I calculated the density and density of states near the Fermi level of 11 crystals that contain tin with revTPSS, using VASP 6.6.1, and collected the results in the table below.

| crystal | density (g/cm³) | DOS within 0.2 eV of the Fermi level (states/eV per atom) |
|---|---|---|
| Ag2HgSn (F-43m) | 11.0 | 0.4 |
| Ni2Sn (P6_3/mmc) | 9.7 | 0.6 |
| AuSn4 (Ccce) | 9.0 | 0.4 |
| TiNi2Sn (Heusler) | 8.6 | 0.6 |
| GeSn3Pb4 (P2) | 7.1 | 0.2 |
| SnSb (rock salt) | 7.1 | 0.4 |
| SnAs (rock salt) | 6.9 | 0.3 |
| GeSn (R-3m) | 5.4 | 0.2 |
| SiGe4Sn5 (Cm) | 5.3 | 0.1 |
| SiGe2Sn (R3m) | 4.8 | 0.0 |
| Na6CdSn2 (C2/m) | 3.1 | 0.1 |

In this table Ag2HgSn reaches the highest density, 11.0 g/cm³, while Na6CdSn2 has the lowest density, 3.1 g/cm³. As a rule, the density of states near the Fermi level is higher where the density is higher, though not in every case.

Ag2HgSn has a higher density than TiNi2Sn (11.0 g/cm³ against 8.6 g/cm³), yet its density of states near the Fermi level is lower (0.4 states/eV per atom against 0.6 states/eV per atom). For the 4 crystals that contain germanium, the density averages 5.7 g/cm³, against 7.9 g/cm³ for the remaining ones.